# Crystals of two elements: volume per atom and density

For 8 crystals of two elements, the volume per atom and density listed here come from calculations with optB88-vdW, carried out in VASP. The mean atomic mass does not come from the calculations at all but simply from the composition in the formula.

```
crystal	structure	volume per atom (Å³)	density (g/cm³)	mean atomic mass (u)
In2Au	antifluorite	25.1	9.39	142.20
InTe	rock salt	31.2	6.45	121.21
BaO2	I4/mmm	17.0	5.51	56.44
GaP	wurtzite	20.8	4.02	50.35
AlP	CsCl type	15.6	3.09	28.98
KBr	rock salt	35.4	2.79	59.50
SiO2	P6_422	13.9	2.40	20.03
AlCl	rock salt	28.3	1.83	31.22
```

- Broadly speaking, a higher mean atomic mass goes hand in hand with a larger volume per atom in this table.
- In2Au and KBr go against the tendency: In2Au has the higher mean atomic mass of the two (142.20 u against 59.50 u), while its volume per atom is smaller (25.1 Å³ against 35.4 Å³).
- Another counterexample comes from BaO2 and AlCl. Although BaO2 has a higher mean atomic mass (56.44 u versus 31.22 u), its volume per atom is smaller than that of AlCl, at 17.0 Å³ against 28.3 Å³.
- Of all the crystals listed, KBr has the largest volume per atom, namely 35.4 Å³, and SiO2 the smallest, namely 13.9 Å³.